## Substitution energy and density of states near the Fermi level computed for indium-doped crystals that contain carbon

For 13 indium-doped crystals that contain carbon, substitution energy and density of states near the Fermi level were calculated with PBEsol using VASP. The results are given below.

```
crystal    crystal structure                                                                defect  substitution energy (eV)  DOS within 0.4 eV of the Fermi level (states/eV per atom)
Si6GeC5                 Pmm2                                            In-doped, cell of 48 atoms                       2.4                                                       0.06
Si3C                      Pm                                            In-doped, cell of 24 atoms                       0.6                                                       0.12
TaSiC2                P6_3mc                                            In-doped, cell of 32 atoms                       1.8                                                       0.30
Si3Sn2C                 P3m1                                            In-doped, cell of 24 atoms                       0.6                                                       0.23
TiMoCN                  P3m1                                            In-doped, cell of 36 atoms                       2.7                                                       0.51
WSiC2                   P3m1                                            In-doped, cell of 32 atoms                       1.7                                                       0.30
W2Si3C5                  R3m                                            In-doped, cell of 40 atoms                       3.2                                                       0.30
Si5GeSnC5               P3m1                                            In-doped, cell of 36 atoms                       1.3                                                       0.10
Ge7C                    P3m1                                            In-doped, cell of 32 atoms                       1.0                                                       0.17
NbSiC2                  P3m1                                            In-doped, cell of 36 atoms                       1.4                                                       0.36
MoSiC2                 P-4m2                                            In-doped, cell of 32 atoms                       0.0                                                       0.57
Ti2SnC              P6_3/mmc  In-doped, +1.6% biaxial strain in the (0001) plane, cell of 32 atoms                       0.2                                                       0.47
Cr2AlC              P6_3/mmc                                            In-doped, cell of 32 atoms                       1.1                                                       0.86
```

Density of states near the Fermi level and substitution energy do not follow each other in any evident way here. Averaged over the 3 crystals that contain germanium, the density of states near the Fermi level is 0.11 states/eV per atom. Averaged over the rest, it is 0.40 states/eV per atom. Density of states near the Fermi level ranges from 0.06 states/eV per atom for In-doped Si6GeC5 to 0.86 states/eV per atom for In-doped Cr2AlC.

All defects are treated as neutral, with energies given for exchange of atoms with the pure elements.